Crystals that contain boron: effective electron mass, formation energy and band gap

The table lists the effective electron mass, formation energy and band gap of 14 crystals that contain boron, calculated with LAK in VASP. Whether each of these crystals can actually be made is not established by the calculations, and some are known only on paper.

```
crystal             electron mass (mₑ)  formation energy (eV/atom)  band gap (eV)
In3BN4 (P3m1)                      0.1                      0.0555           0.51
Ga2InB2As5 (I-4m2)                 0.1                     −0.0633           0.64
GaBSbP (P3m1)                      0.4                     −0.1051           1.10
AlIn3B2N6 (Cm)                     0.2                     −0.3038           1.12
B2PN (P-4m2)                       0.3                     −0.3117           1.13
Al2In3BN6 (P3m1)                   0.2                     −0.4321           1.17
AlBSbP (P3m1)                      0.3                     −0.1487           1.18
Al3BAs2P2 (Pm)                     0.4                     −0.4048           1.35
GaB2PN2 (P3m1)                     0.4                     −0.4285           1.50
ScBN2 (P3m1)                       0.3                     −0.7530           2.64
AgBS2 (I-42d)                      0.4                     −0.3797           2.78
ScGa2BN4 (Pm)                      0.3                     −0.7769           2.81
AlInB2O6 (R-3)                     0.6                     −2.7044           4.91
Al2GaB3N6 (P31m)                   0.6                     −0.8844           4.93
```

- Band gap: maximum 4.93 eV (Al2GaB3N6), minimum 0.51 eV (In3BN4).
- The band gap tends to be smaller where the formation energy is higher.
- Counterexample: AgBS2 and Al2In3BN6. Formation energy: −0.3797 eV/atom and −0.4321 eV/atom. Band gap: 2.78 eV and 1.17 eV. So AgBS2 has the higher formation energy and yet the larger band gap.